### The elastic constant C44, lattice parameter a and elastic constant C12 of crystals of the CsCl type from calculations

The table lists the elastic constant C44, lattice parameter a and elastic constant C12 of 12 crystals of the CsCl type. We calculate all values with PET-OMat-S in UPET 0.3.1.

| crystal | C44 (GPa) | a (Å) | C12 (GPa) |
|---|---|---|---|
| MgSc | 49.1 | 3.5968 | 42.24 |
| MgCd | 21.3 | 3.5143 | 42.92 |
| LuRu | 35.4 | 3.3293 | 82.03 |
| MgPd | 57.6 | 3.1861 | 98.33 |
| MnPd | 76.1 | 3.1216 | 121.98 |
| AlPt | 72.6 | 3.0905 | 176.76 |
| AlIr | 127.3 | 3.0143 | 179.20 |
| CoPt | 127.9 | 3.0043 | 232.30 |
| VCr | 19.6 | 2.9145 | 138.48 |
| ZnNi | 105.8 | 2.8860 | 154.68 |
| AlNi | 119.8 | 2.8858 | 134.20 |
| VMn | 90.5 | 2.8727 | 111.83 |

Crystals with a higher elastic constant C44 tend to have a higher elastic constant C12 as well. The trend breaks for MgPd and VCr. Although the elastic constant C44 of MgPd is higher (57.6 GPa, compared with 19.6 GPa for VCr), the elastic constant C12 of MgPd is lower (98.33 GPa, compared with 138.48 GPa).

The same happens with AlNi and AlPt. AlNi has the higher elastic constant C44, at 119.8 GPa compared with 72.6 GPa for AlPt, but its elastic constant C12 is lower, at 134.20 GPa against 176.76 GPa. The highest elastic constant C44 we find is that of CoPt, 127.9 GPa, and the lowest elastic constant C44 is that of VCr, 19.6 GPa.